The values in this table are band gaps for 13 crystals of space group C2/m, calculated in VASP at the mBJ level. For the structures themselves, a relaxation with PBEsol was done first, and these calculations start from it. The average atomic mass is just a consequence of the composition, so it is not an output of the calculations.

| crystal | mean atomic mass (u) | band gap (eV) |
|---|---|---|
| Li2MgGeO4 | 22 | 5.6 |
| Na2AlCoO4 | 24 | 4.2 |
| Al5InN6 | 28 | 4.5 |
| AlGaO3 | 29 | 5.4 |
| Na2ZnSnO4 | 37 | 3.6 |
| Li3La2YO6 | 40 | 5.3 |
| YScN2 | 40 | 1.0 |
| AlInCu2O4 | 42 | 1.3 |
| Na2LiY3S6 | 43 | 3.1 |
| Sn2OF5 | 44 | 2.7 |
| Li2YBiS4 | 55 | 2.6 |
| AlIn4N5 | 56 | 1.5 |
| Sn4TeSe2S | 99 | 0.0 |

On the whole, the band gap goes down as the mean atomic mass goes up: where the mean atomic mass is higher, the band gap is usually smaller. An example that does not fit is Sn2OF5 against YScN2: 44 u against 40 u in mean atomic mass, but 2.7 eV against 1.0 eV in band gap, so the band gap of Sn2OF5 is larger. The band gap is largest for Li2MgGeO4, with 5.6 eV, and smallest for Sn4TeSe2S, with 0.0 eV.